**A comparison of transverse speed of sound and Fermi velocity across crystals of space group Pmm2**

Calculations with PBE in CP2K 2026.2 provide the transverse speed of sound and Fermi velocity of 7 crystals of space group Pmm2, which are set out in the table below.

| crystal | transverse speed of sound (km/s) | mean Fermi velocity (×10⁵ m/s) |
|---|---|---|
| TiAl3 | 4.37 | 4.39 |
| PtIrWMo | 3.13 | 5.35 |
| TiVGe2 | 2.88 | 3.81 |
| PdIrSi2 | 2.73 | 5.44 |
| Al3Ir | 2.33 | 4.89 |
| Ta2SiGe | 2.14 | 6.73 |
| GeSn2Pb | 1.75 | 5.91 |

The Fermi velocity and the transverse speed of sound tend to run in opposite directions here: a higher Fermi velocity usually goes together with a lower transverse speed of sound. The comparison between TiAl3 and TiVGe2 does not fit this picture. The Fermi velocity of TiAl3 is 4.39 ×10⁵ m/s, higher than the 3.81 ×10⁵ m/s of TiVGe2, but the transverse speed of sound of TiAl3 is higher, at 4.37 km/s compared with 2.88 km/s. The highest Fermi velocity in the table is found for Ta2SiGe, namely 6.73 ×10⁵ m/s, and the lowest for TiVGe2, namely 3.81 ×10⁵ m/s.